Here you find 8 sheets that contain chlorine. For each of them, the minimum direct gap and effective hole mass were calculated with PBE+D3(BJ) in GPAW, and the table shows the results.

| crystal | form | minimum direct gap (eV) | hole mass (mₑ) |
|---|---|---|---|
| CuTe2Cl | single layer | 1.040 | 0.783 |
| BiTeCl | 2 layers | 1.117 | 1.609 |
| TiPbCl6 | 2 layers | 1.962 | 1.802 |
| Cd2I3Cl | single layer | 2.253 | 0.579 |
| GaTeCl | 2 layers | 2.282 | 0.285 |
| CaClF | single layer | 3.740 | 1.524 |
| CdCl2 | single layer | 3.967 | 1.088 |
| MgCl2 | 3 layers | 5.844 | 5.915 |

With 5.915 mₑ, the effective hole mass of MgCl2 is the largest in this table. The effective hole mass of GaTeCl, 0.285 mₑ, is the smallest. The minimum direct gap and the effective hole mass vary here without any evident relation to each other.